Computed density of states near the Fermi level, defect formation energy and maximum atomic spin moment across oxygen interstitials

The following table gives density of states near the Fermi level, defect formation energy and maximum atomic spin moment for each of 7 oxygen interstitials, as calculated at the PBE level in the unnamed code.

```
crystal,crystal structure,defect,DOS within 0.4 eV of the Fermi level (states/eV per atom),defect formation energy (eV),max. spin moment of an atom (μB)
Fe3Ni2,C2/m,"O interstitial, cell of 31 atoms",0.936,-0.55,2.7
Fe,I4/mmm,"O interstitial, cell of 33 atoms",1.261,-0.09,1.7
Fe4Co,I4/m,"O interstitial, cell of 26 atoms",0.776,0.14,2.7
IrMo3O8,R-3,"O interstitial, cell of 25 atoms",0.425,1.18,0.9
Co3W,P6_3/mmc,"O interstitial, cell of 25 atoms",0.855,1.18,0.5
TiVO4,Pc,"O interstitial, cell of 37 atoms",0.313,2.13,0.9
CrMoCN,Pmm2,"O interstitial, cell of 33 atoms",0.454,3.45,0.1
```

The maximum atomic spin moment and the defect formation energy tend to move in opposite directions: a larger maximum atomic spin moment usually comes with a lower defect formation energy. Not every pair follows the rule. For the O interstitial in TiVO4 the maximum atomic spin moment is 0.9 μB and for the O interstitial in Co3W it is 0.5 μB, yet the defect formation energy of the O interstitial in TiVO4 (2.13 eV) is higher than that of the O interstitial in Co3W (1.18 eV). The defect energies are for neutral defects, with atoms exchanged with the pure elements.